**Crystals that contain copper: computed mean nearest-neighbour distance and density**

The table below covers 9 crystals that contain copper. Its columns give the mean nearest-neighbour distance and density. None of these values was measured. They come from SevenNet-l3i5+D3(BJ) calculations in SevenNet 0.13.0. The mean atomic mass is listed for comparison. It is worked out from the formula alone.

\begin{tabular}{lrrrr}
\hline
crystal & structure & mean nearest-neighbour distance (Å) & mean atomic mass (u) & density (g/cm³) \\
\hline
Cu3AsSe3 & R3c & 2.42 & 71.8 & 6.36 \\
CuSbBr2F2 & Pmn2\_1 & 2.24 & 63.9 & 5.38 \\
CeCuSiH & P-3m1 & 2.11 & 58.2 & 6.49 \\
Cu2O & Pn-3m & 1.83 & 47.7 & 6.30 \\
GaInCu2O4 & P-3m1 & 1.91 & 47.0 & 6.26 \\
AlInCu2O4 & Imm2 & 1.90 & 41.6 & 5.81 \\
GaCuO2 & P6\_3/mmc & 1.89 & 41.3 & 6.20 \\
ScAlCu2O4 & P2/m & 1.88 & 32.9 & 4.83 \\
CuHClF & R3m & 1.56 & 29.8 & 2.76 \\
\hline
\end{tabular}

Compare the mean atomic mass with the density. On the whole, a higher mean atomic mass comes with a higher density. CuSbBr2F2 and GaInCu2O4 break the pattern. CuSbBr2F2 has the higher mean atomic mass, at 63.9 u against 47.0 u. Its density, 5.38 g/cm³, is lower than the 6.26 g/cm³ of GaInCu2O4. Heavier atoms do not always mean a denser crystal. In CuSbBr2F2, the volume per atom is 19.69 Å³, compared with 12.45 Å³ in GaInCu2O4. That larger volume is why CuSbBr2F2 ends up less dense than GaInCu2O4, despite its heavier atoms. Of all crystals here, CeCuSiH has the highest density: 6.49 g/cm³. CuHClF has the lowest density: 2.76 g/cm³.